The volume per atom and band gap given below for 7 crystals of space group P4/mmm that contain bromine were obtained from LAK calculations performed with VASP. Unlike the other columns, the mean atomic mass is obtained from the formula alone and not from the calculations.

\begin{tabular}{lrrr}
\hline
crystal & volume per atom (Å³) & band gap (eV) & mean atomic mass (u) \\
\hline
CsCdBrCl2 & 31.502 & 2.344 & 79.22 \\
Li2BrCl & 18.945 & 6.870 & 32.31 \\
Na2IBr & 30.442 & 4.676 & 63.20 \\
Li2IBr & 24.985 & 5.395 & 55.17 \\
RbKBr2 & 38.193 & 4.864 & 71.09 \\
K2IBr & 39.955 & 4.624 & 71.25 \\
Na2BrCl & 23.482 & 5.670 & 40.33 \\
\hline
\end{tabular}

- Across the table, the volume per atom is largest for K2IBr (39.955 Å³) and smallest for Li2BrCl (18.945 Å³).
- There is a broad tendency for the volume per atom to increase with the mean atomic mass: entries with a higher mean atomic mass mostly show a larger volume per atom.
- CsCdBrCl2 and RbKBr2 depart from this trend: CsCdBrCl2 has the higher mean atomic mass (79.22 u against 71.09 u), yet its volume per atom is smaller (31.502 Å³ against 38.193 Å³).